We look at 12 crystals of space group Fm-3m in this table. The maximum atomic spin moments were calculated with HSEsol, using the unnamed plane-wave code. Before these calculations, the structures had been relaxed with PBEsol. The mean atomic mass is not a calculated result. It follows from the formula.

```
crystal    mean atomic mass (u)  max. spin moment of an atom (μB)
Tl2OsBr6                  119.8                             1.227
Cs2OsBr6                  103.9                             1.288
Rb2OsBr6                   93.4                             1.285
CeTl3F6                    86.7                             0.903
K2OsBr6                    83.1                             1.279
Na2OsBr6                   79.5                             1.264
Cs3CeF6                    65.3                             0.922
La2FeSnS6                  64.5                             3.456
La2VFeS6                   57.7                             3.643
Rb3CeF6                    51.1                             0.920
AlFe3                      48.6                             2.947
K3CeF6                     37.1                             0.919
```

- La2VFeS6 has the largest maximum atomic spin moment in the table, at 3.643 μB. CeTl3F6 has the smallest maximum atomic spin moment, at 0.903 μB.
- The mean atomic mass and the maximum atomic spin moment do not follow each other in any clear way in this set.
- Here is a pair with almost the same mean atomic mass: Cs3CeF6 at 65.3 u, La2FeSnS6 at 64.5 u. The maximum atomic spin moment tells them apart. It is 0.922 μB for Cs3CeF6 and 3.456 μB for La2FeSnS6.